Listed are 9 point defects in crystals that contain gallium with their defect formation energy, outward shift of the neighbours and maximum shift of a host atom, as calculated in UPET with PET-MAD-S 1.6.

```
crystal      crystal structure                                             defect  defect formation energy (eV)  mean outward shift of neighbours (Å)  max. shift of a host atom (Å)
Ga4In3Sb6As                 Cm         In vacancy (site 3 of 3), cell of 27 atoms                          2.39                                  -0.4                          0.419
Al2Ga2PN3                   Cm                  N-on-P antisite, cell of 32 atoms                         -2.53                                  -0.3                          0.332
Al5Ga3Sb8                   Cm  Al-on-Sb antisite (site 6 of 6), cell of 32 atoms                          1.91                                  -0.2                          0.180
Ga3Sb2As                  P3m1                Ga-on-As antisite, cell of 24 atoms                          1.43                                  -0.1                          0.095
BaGaCuP2                 I-4m2                Ga-on-Cu antisite, cell of 25 atoms                          0.90                                   0.0                          0.158
GaAl3As4                  P2/m                Al-on-Ga antisite, cell of 32 atoms                         -0.65                                   0.0                          0.055
ThGa                      Pnma         Th vacancy (site 2 of 2), cell of 31 atoms                          1.73                                   0.0                          0.074
GaAlP2                   P-4m2                Ga-on-Al antisite, cell of 32 atoms                          0.43                                   0.0                          0.003
GaIn2As2N                 P3m1                In-on-Ga antisite, cell of 24 atoms                          0.70                                   0.1                          0.148
```

The outward shift of the neighbours ranged from -0.4 Å for the In vacancy in Ga4In3Sb6As to 0.1 Å for the In-on-Ga antisite in GaIn2As2N. On the whole, a larger maximum shift of a host atom went with a smaller outward shift of the neighbours in this table.

The comparison of the In-on-Ga antisite in GaIn2As2N with the Al-on-Ga antisite in GaAl3As4 ran the other way. With 0.148 Å against 0.055 Å, the In-on-Ga antisite in GaIn2As2N had the larger maximum shift of a host atom, yet its outward shift of the neighbours of 0.1 Å was larger than the 0.0 Å of the Al-on-Ga antisite in GaAl3As4. Averaged over the 3 crystals that contain antimony, the outward shift of the neighbours was -0.2 Å. For the rest it was 0.0 Å.

The defects are neutral, and their energies are for atoms exchanged with the pure elements.